Calculated formation energies of crystals that contain niobium

Below are formation energies of 18 crystals that contain niobium, calculated with PBEsol using CP2K 2026.2. The mean atomic mass follows directly from each formula and is not a result of the calculations.

<table>
<tr><th>crystal</th><th>structure</th><th>formation energy (eV/atom)</th><th>mean atomic mass (u)</th></tr>
<tr><td>LaNbSi2O8</td><td>I-4m2</td><td>-2.778</td><td>34.66</td></tr>
<tr><td>NbVO4</td><td>Pmma</td><td>-2.436</td><td>34.64</td></tr>
<tr><td>Nb2B2SO7</td><td>Cm</td><td>-2.227</td><td>29.29</td></tr>
<tr><td>NbInO4</td><td>Cmmm</td><td>-2.217</td><td>45.29</td></tr>
<tr><td>ZrHf2Nb2N5</td><td>R3m</td><td>-1.714</td><td>70.41</td></tr>
<tr><td>NbRu3O8</td><td>Cmmm</td><td>-1.504</td><td>43.68</td></tr>
<tr><td>HfNbN2</td><td>C2/m</td><td>-1.407</td><td>74.85</td></tr>
<tr><td>Nb4BCS2</td><td>P-3m1</td><td>-0.962</td><td>57.32</td></tr>
<tr><td>ZrNb2Mo3N6</td><td>P3m1</td><td>-0.881</td><td>54.08</td></tr>
<tr><td>Nb3AlC2</td><td>P6_3/mmc</td><td>-0.643</td><td>54.95</td></tr>
<tr><td>Nb3B3N8</td><td>P-6</td><td>-0.588</td><td>30.23</td></tr>
<tr><td>TaNbCrMoC2</td><td>P3m1</td><td>-0.355</td><td>74.30</td></tr>
<tr><td>Ta3NbIr8</td><td>P3m1</td><td>-0.291</td><td>181.13</td></tr>
<tr><td>NbMo3</td><td>P-1</td><td>-0.079</td><td>95.19</td></tr>
<tr><td>NbW2</td><td>P-3m1</td><td>-0.045</td><td>153.53</td></tr>
<tr><td>NbW2Mo2</td><td>Fmmm</td><td>-0.029</td><td>130.50</td></tr>
<tr><td>NbCd2</td><td>Fddd</td><td>0.393</td><td>105.91</td></tr>
<tr><td>YNb</td><td>WC type</td><td>0.479</td><td>90.91</td></tr>
</table>

On the whole, formation energy follows mean atomic mass: where the mean atomic mass is higher, the formation energy tends to be higher. Compare ZrHf2Nb2N5 with Nb3B3N8. ZrHf2Nb2N5 has the higher mean atomic mass, 70.41 u against 30.23 u, and still its formation energy of -1.714 eV/atom is lower than the -0.588 eV/atom of Nb3B3N8. The 5 crystals that contain oxygen have a mean formation energy of -2.232 eV/atom, the others one of -0.471 eV/atom. At the top of the range in formation energy stands YNb with 0.479 eV/atom. At the bottom stands LaNbSi2O8 with -2.778 eV/atom.